### Point defects in crystals that contain silicon: maximum shift of a host atom and maximum gap near the Fermi level

Each row of the table is one of 15 point defects in crystals that contain silicon. The columns give the maximum shift of a host atom and maximum gap near the Fermi level. These are results of r2SCAN calculations in VASP.

```
crystal	crystal structure	defect	max. shift of a host atom (Å)	max. gap near the Fermi level (eV)
Si3N4	P6_3/m	N vacancy (site 1 of 2), cell of 27 atoms	0.08	2.54
Si5Ge	Imm2	Ge interstitial, cell of 31 atoms	0.17	0.72
Si4Ge	Imma	Si-on-Ge antisite, cell of 30 atoms	0.03	0.68
HfTi2Si3C6	P31m	Hf-on-Ti antisite, cell of 36 atoms	0.09	1.34
Li2SiO3	Cmc2_1	Li-on-Si antisite, cell of 36 atoms	0.40	4.91
SiO2	C2/c	O vacancy (site 5 of 5), cell of 23 atoms	0.41	6.20
Al2SiO5	Pnnm	O vacancy (site 1 of 4), cell of 31 atoms	0.26	4.63
YScSi2O7	C2	Si interstitial, cell of 34 atoms	1.27	2.18
Si3As4	P-43m	Si interstitial, cell of 57 atoms	1.92	0.41
SiGe	zinc blende	Si vacancy, cell of 31 atoms	0.09	0.27
SiGeO4	C222_1	Si-on-Ge antisite, cell of 24 atoms	0.14	5.33
Sr2Si	Pnma	H interstitial, cell of 25 atoms	0.42	0.81
Si5SnN8	R-3m	N vacancy (next to 4 Si), cell of 27 atoms	0.12	0.32
SiC	P6_3mc	Li interstitial, cell of 33 atoms	0.07	2.48
Si5GeN8	Pm	Si interstitial, cell of 29 atoms	0.27	1.84
```

Compare the maximum shift of a host atom with the maximum gap near the Fermi level. No clear pattern appears. 5 crystals in the table contain oxygen. Their mean maximum gap near the Fermi level is 4.65 eV. The mean for the others is 1.14 eV.